Listed here are 10 crystals that contain aluminium with their density, mean nearest-neighbour distance and formation energy, as calculated with PBE in VASP. The mean atomic mass in the table is not a result of the calculations. It follows directly from the formula.

| crystal | structure | density (g/cm³) | mean nearest-neighbour distance (Å) | formation energy (eV/atom) | mean atomic mass (u) |
|---|---|---|---|---|---|
| AlGaIn3Sb5 | P1 | 5.1 | 2.7505 | -0.13 | 105 |
| Al4In4Sb4As3P | R3m | 4.6 | 2.5573 | -0.22 | 82 |
| TiTaAl9Ni | Fmm2 | 4.7 | 2.6925 | -0.26 | 44 |
| LuAl8Cu4 | I4/mmm | 5.4 | 2.6356 | -0.29 | 50 |
| AlGaIn2P4 | Cm | 4.0 | 2.4327 | -0.35 | 56 |
| Al8CoCuRh2 | Cmmm | 4.6 | 2.4999 | -0.46 | 45 |
| AlCu2Pt2 | I4/mmm | 13.1 | 2.5715 | -0.53 | 109 |
| Sc3AlN | Pm-3m | 3.4 | 2.3929 | -1.08 | 35 |
| YAlGaN3 | P2_1 | 4.8 | 1.9714 | -1.11 | 38 |
| La2AlGaO6 | C2/m | 6.7 | 2.0290 | -2.99 | 47 |

- A higher formation energy mostly goes with a larger mean nearest-neighbour distance in this table.
- The mean nearest-neighbour distance of Al4In4Sb4As3P is smaller than that of LuAl8Cu4 (2.5573 Å against 2.6356 Å), even though Al4In4Sb4As3P has the higher formation energy (-0.22 eV/atom against -0.29 eV/atom).
- Another case that does not fit is AlGaIn2P4 compared with AlCu2Pt2. With -0.35 eV/atom against -0.53 eV/atom, AlGaIn2P4 has the higher formation energy, and still its mean nearest-neighbour distance of 2.4327 Å is smaller than the 2.5715 Å I obtain for AlCu2Pt2.
- Of the crystals listed, AlGaIn3Sb5 has the largest mean nearest-neighbour distance, 2.7505 Å, and YAlGaN3 the smallest, 1.9714 Å.

Whether all of these crystals can actually be made is not something such calculations reveal, and some exist only on paper.